The table below lists the mean nearest-neighbour distance, ionisation energy, electron affinity and band gap of 8 single layers, as they were calculated with PBE+D3(BJ) in ABINIT.

\begin{tabular}{lrrrr}
\hline
crystal & mean nearest-neighbour distance (Å) & ionisation energy (eV) & electron affinity (eV) & band gap (eV) \\
\hline
CaCl2 & 2.7454 & 8.22 & 2.4 & 5.77 \\
MgI2 & 2.9197 & 6.34 & 2.7 & 3.64 \\
SnO & 2.1480 & 5.40 & 2.8 & 2.58 \\
PbI2 & 3.2437 & 6.33 & 3.7 & 2.59 \\
GaSe & 2.4623 & 5.82 & 3.8 & 2.04 \\
CdI2 & 3.0041 & 6.27 & 3.8 & 2.43 \\
InSe & 2.6643 & 6.00 & 4.4 & 1.59 \\
Bi2TeSe2 & 2.9421 & 5.90 & 4.7 & 1.18 \\
\hline
\end{tabular}

Among the crystals of the table, CaCl2 had the highest ionisation energy, at 8.22 eV, and SnO the lowest, at 5.40 eV. As a tendency, the band gap increased along with the ionisation energy across the table. One exception was InSe: its ionisation energy was higher than that of SnO (6.00 eV against 5.40 eV), yet its band gap, 1.59 eV, was smaller than the 2.58 eV of SnO.